**The band gaps of crystals that contain oxygen**

Using VASP and optB86b-vdW, we obtained the band gaps of 9 crystals that contain oxygen, listed in the table that follows. Structural relaxation was carried out separately, with PBE+D3(BJ), ahead of these calculations. The mean atomic mass in the table is not a calculated quantity. It follows directly from the chemical formula.

| crystal | structure | band gap (eV) | mean atomic mass (u) |
|---|---|---|---|
| RbNaCl2O8 | R3m | 4.418 | 25.6 |
| CaH2O2 | P-3m1 | 4.267 | 14.8 |
| ZnWO4 | C2/c | 3.287 | 52.2 |
| RbNaBr2O8 | R3m | 2.141 | 33.0 |
| SnO | Pmn2_1 | 1.302 | 67.4 |
| AgO2 | Cmcm | 0.000 | 46.6 |
| CuSnO2 | P4mm | 0.000 | 53.6 |
| CdSn2O3 | Cmm2 | 0.000 | 66.3 |
| Ta2SeO3 | P3m1 | 0.000 | 81.5 |

Broadly, where the band gap is larger, the mean atomic mass is lower. One exception is given by SnO and AgO2: the band gap is larger for SnO (1.302 eV) than for AgO2 (0.000 eV), while the mean atomic mass is higher for SnO (67.4 u) than for AgO2 (46.6 u). The 3 crystals that contain tin have a mean band gap of 0.434 eV, compared with 2.352 eV for the rest.